Minimum direct gaps across crystals of two elements

These are calculated values, not measured ones: minimum direct gaps for 11 crystals of two elements, computed with MS2 using GPAW. All geometries come from an earlier relaxation with PBE+D3(BJ). Unlike the other columns, the mean atomic mass comes from the formula, not from the calculations.

| crystal | mean atomic mass (u) | minimum direct gap (eV) |
|---|---|---|
| MgCl2 (R-3m) | 32 | 6.44 |
| CdI2 (P6_3mc) | 122 | 2.64 |
| SbBr3 (R-3) | 90 | 2.46 |
| PbI2 (CdI2 type) | 154 | 2.41 |
| GeS2 (P4_2/nmc) | 46 | 1.78 |
| MoS2 (P6_3/mmc) | 53 | 1.69 |
| MoSe2 (P6_3/mmc) | 85 | 1.45 |
| SnSe2 (CdI2 type) | 92 | 1.22 |
| ZrSe2 (CdI2 type) | 83 | 1.17 |
| InS (P6_3/mmc) | 73 | 1.15 |
| InSe (R3m) | 97 | 0.65 |

The extremes of the minimum direct gap are MgCl2 at 6.44 eV and InSe at 0.65 eV. The minimum direct gap does not follow the mean atomic mass in any clear way across these crystals. Split the table into the 4 crystals that contain selenium and the others: the mean minimum direct gap is 1.12 eV for the first group and 2.65 eV for the second.